**Crystals of space group Pnma: density and volume per atom**

The table below lists the density and volume per atom of 8 crystals of space group Pnma, calculated with PET-OMat-S in UPET 0.3.1. The mean atomic mass is not a calculated result. It follows directly from the formula.

```
crystal  mean atomic mass (u)  density (g/cm³)  volume per atom (Å³)
Li2S                    15.31              1.8                14.438
YP2                     50.28              4.4                18.954
FeP                     43.41              6.4                11.320
Lu2S3                   89.22              7.3                20.349
AgTe                   117.73              7.3                26.849
CoGe                    65.78              8.2                13.311
HfMnSi                  87.17              9.6                15.134
ZnPd2                   92.74             10.4                14.820
```

Start with the extremes: the density is highest for ZnPd2, at 10.4 g/cm³, and lowest for Li2S, at 1.8 g/cm³. As a rule, the higher the density, the higher the mean atomic mass, though not without exceptions. Not every pair follows this. For HfMnSi and AgTe the density is 9.6 g/cm³ and 7.3 g/cm³, and the mean atomic mass is 87.17 u and 117.73 u, so HfMnSi has the higher density but the lower mean atomic mass. AgTe has heavier atoms, yet it is less dense than HfMnSi. The reason is that its atoms take up more room, 26.849 Å³ against 15.134 Å³ per atom, and density is mean atomic mass over volume per atom.